## Mean nearest-neighbour distance, density and minimum direct gap of crystals of space group P3m1

The table lists 12 crystals of space group P3m1 with their mean nearest-neighbour distance, density and minimum direct gap. All values were calculated with r2SCAN+D3(BJ) in VASP 6.6.1. A calculated result does not mean the crystal can be made. Some of the crystals here are known only on paper.

```
crystal      mean nearest-neighbour distance (Å)  density (g/cm³)  minimum direct gap (eV)
Bi5AsTe5Se4                                 2.96              7.4                      0.3
W2Te2SeS                                    2.56              9.2                      1.2
Si2PbC3                                     1.92              6.5                      1.2
WSeS                                        2.45              8.5                      1.2
ZnCdSe2                                     2.50              5.5                      1.3
PtSnSe2S2                                   2.53              6.6                      1.4
InH2N                                       1.39              4.3                      2.3
Al2SeS                                      2.37              2.9                      2.7
Si2SnC3                                     1.91              4.8                      2.8
CdI2                                        3.00              5.6                      2.8
Si2GeC3                                     1.89              4.2                      3.5
AlH2N                                       1.32              1.9                      5.7
```

As a rule, the density is higher where the mean nearest-neighbour distance is larger. The rule does not always hold. Compare CdI2 and WSeS: mean nearest-neighbour distance 3.00 Å and 2.45 Å, density 5.6 g/cm³ and 8.5 g/cm³. Here the crystal with the larger mean nearest-neighbour distance has the lower density, against the trend. The mean nearest-neighbour distance increases steadily along Si2GeC3 1.89 Å, Si2SnC3 1.91 Å, Si2PbC3 1.92 Å. Here one element goes down a group of the periodic table.